## A look at density and mean nearest-neighbour distance in crystals that contain tellurium

Here 15 crystals that contain tellurium are set side by side by their density and mean nearest-neighbour distance. Every value was computed with rev-vdW-DF2 using VASP 6.6.1.

| crystal | structure | density (g/cm³) | mean nearest-neighbour distance (Å) |
|---|---|---|---|
| Cu2TeBr2 | Pmmm | 4.6 | 2.40 |
| GaInTeSe | P3m1 | 5.3 | 2.66 |
| Ti2Te2C | I4/mmm | 5.4 | 2.38 |
| Ge4TeSe3 | P2_1/m | 5.5 | 2.61 |
| GaAsP2Te6 | P2_1 | 5.5 | 2.57 |
| Ga2Ag2TeSe3 | P3m1 | 5.6 | 2.53 |
| SiTe2 | CdI2 type | 5.7 | 2.74 |
| Sn3Sb6Te11Se | Cm | 6.3 | 3.04 |
| GaGeSb3Te7 | P3m1 | 6.4 | 2.97 |
| MnSbTe3 | C2/m | 6.4 | 2.73 |
| HgPb3Te4 | R3m | 6.4 | 3.00 |
| Sb2Te3 | C2/m | 6.4 | 2.91 |
| NiSn3Te4 | R3m | 6.7 | 2.83 |
| Ga2GeBi2Te7 | P3m1 | 7.0 | 2.95 |
| Pb2TeO | P-4m2 | 8.8 | 2.93 |

There is a general trend linking the two properties. Crystals whose density is higher mostly have a mean nearest-neighbour distance that is larger too. The trend does not always hold. NiSn3Te4 has a higher density than Sn3Sb6Te11Se (6.7 g/cm³ against 6.3 g/cm³), yet its mean nearest-neighbour distance is smaller: 2.83 Å compared with 3.04 Å.

Likewise, the density of Ga2Ag2TeSe3 is higher than that of GaInTeSe, 5.6 g/cm³ against 5.3 g/cm³, and still its mean nearest-neighbour distance is smaller, with 2.53 Å for Ga2Ag2TeSe3 compared with 2.66 Å for GaInTeSe. Cu2TeBr2 has the lowest density in the table (4.6 g/cm³), and Pb2TeO the highest (8.8 g/cm³).